Calculated mean nearest-neighbour distance, band gap, electronic permittivity and formation energy of crystals that contain silicon

For 10 crystals that contain silicon, the mean nearest-neighbour distance, band gap, electronic permittivity and formation energy were calculated with PBEsol, using VASP 6.6.1, and the results are collected in the table.

```
crystal     structure  mean nearest-neighbour distance (Å)  band gap (eV)  electronic relative permittivity  formation energy (eV/atom)
Si5SnC6          P31m                               1.9052          2.296                               7.7                     -0.0699
Si7SnC8            Pm                               1.8941          1.422                               7.6                     -0.0849
Ga2SiS          I-42d                               2.3866          1.317                              12.1                     -0.2649
Si3N4           Fd-3m                               1.8066          3.277                               5.3                     -1.1835
SiC2O6             C2                               1.4018          6.967                               3.1                     -1.5881
Zn2SiO4        spinel                               1.7919          2.500                               4.0                     -2.0143
TiSiPb2O6       Fm-3m                               2.0142          1.702                               7.4                     -2.2374
LaNbSiGeO8      I-4m2                               1.7919          2.422                               4.7                     -2.6052
Zr2SiGeO8        Cmm2                               1.8748          2.519                               4.8                     -2.7772
TiSiO4         I4_1md                               1.7918          1.530                               5.9                     -2.9065
```

In most pairs of crystals, the one with the larger mean nearest-neighbour distance also has the higher electronic permittivity. The tendency does not hold for Zr2SiGeO8 compared with TiSiO4. With 1.8748 Å its mean nearest-neighbour distance is larger than the 1.7918 Å of TiSiO4, while its electronic permittivity of 4.8 is lower than 5.9. If only the 6 crystals that contain oxygen are taken, the mean electronic permittivity is 5.0. For the crystals that remain it is 8.2.

As is usual for PBEsol, the calculated band gaps are likely to be smaller than measured ones.